# Computed work function and surface energy for films that contain zirconium

The table lists the work function and surface energy of 6 films that contain zirconium. All values were calculated with PBE in CP2K 2026.2.

```
crystal	crystal structure	film	work function (eV)	surface energy (J/m²)
Zr3CN2(10-10)	P-3m1	8.5 Å	3.670	2.6
ZrTaB2(10-10)	R-3m	5.8 Å	4.343	2.7
ZrHf(10-10)	R-3m	4.6 Å	3.853	1.7
ZrHfNbN3(010)	Imm2	9.0 Å	2.561	1.5
ZrCS(010)	C2/m	7.2 Å	3.964	1.2
ZrSi2(001)	Cmcm	9.2 Å	4.499	1.6
```

Sorting by work function leaves the surface energy scattered without a visible pattern. Of all entries, ZrSi2(001) has the largest work function (4.499 eV) and ZrHfNbN3(010) the smallest work function (2.561 eV).